Calculated mean nearest-neighbour distance, bulk modulus and longitudinal speed of sound for crystals that contain nickel

Here we look at 19 crystals that contain nickel. For each one the table gives mean nearest-neighbour distance, bulk modulus and longitudinal speed of sound, calculated with PBEsol using the unnamed plane-wave code. It is worth remembering that some of these crystals exist only on paper. Calculations of this kind cannot show whether all of them can be made.

```
crystal         structure  mean nearest-neighbour distance (Å)  bulk modulus (GPa)  longitudinal speed of sound (km/s)
Ni2Pt2W              C2/m                               2.5858                 286                                 5.0
NiPt3          Cu3Au type                               2.7044                 271                                 4.6
CoNiPt4            P4/nmm                               2.5959                 263                                 4.7
Ta4NiPt              I422                               2.6081                 243                                 4.8
Al4Co3Ni2Ru3         P2/m                               2.4524                 217                                 6.7
AlFeNiIr             Pmmm                               2.5557                 216                                 5.4
Al4NiPtIrRu          Pmmm                               2.5344                 212                                 5.7
TiZn3NiSiO8           R3m                               1.8304                 192                                 7.2
NiCu7               Fm-3m                               2.5084                 177                                 5.3
Ti2Al2NiCu2Pt       P-4m2                               2.5730                 172                                 5.5
Ni7Cu4PdSn4          Pmmm                               2.5982                 170                                 5.0
Al3NiCuRu            Amm2                               2.4539                 153                                 6.1
TiNiSi4              R-3m                               2.3519                 142                                 7.7
Al3NiAg2           P4/mmm                               2.6243                 126                                 5.1
NiF2               rutile                               1.9834                 126                                 6.1
Li2NiO2              Immm                               1.8956                 106                                 6.8
Co2NiTe4           spinel                               2.4473                 102                                 4.4
SrTaNiAs2           I-4m2                               2.6482                  80                                 3.8
SrTiNiAs2           I-4m2                               2.6110                  72                                 4.4
```

Of all the crystals here, TiNiSi4 has the highest longitudinal speed of sound, with 7.7 km/s. The lowest longitudinal speed of sound is found for SrTaNiAs2, with 3.8 km/s. On the whole, a larger mean nearest-neighbour distance goes with a lower longitudinal speed of sound in this table. A few crystals may not follow this.

Not every pair fits. Compare Al3NiAg2 (mean nearest-neighbour distance 2.6243 Å, longitudinal speed of sound 5.1 km/s) with Co2NiTe4 (mean nearest-neighbour distance 2.4473 Å, longitudinal speed of sound 4.4 km/s). The mean nearest-neighbour distance is larger for Al3NiAg2, and yet the longitudinal speed of sound is higher. Al4Co3Ni2Ru3 has a mean nearest-neighbour distance of 2.4524 Å and Co2NiTe4 one of 2.4473 Å, so the two are nearly equal in this respect. Their longitudinal speed of sound tells a different story: 6.7 km/s for Al4Co3Ni2Ru3, 4.4 km/s for Co2NiTe4.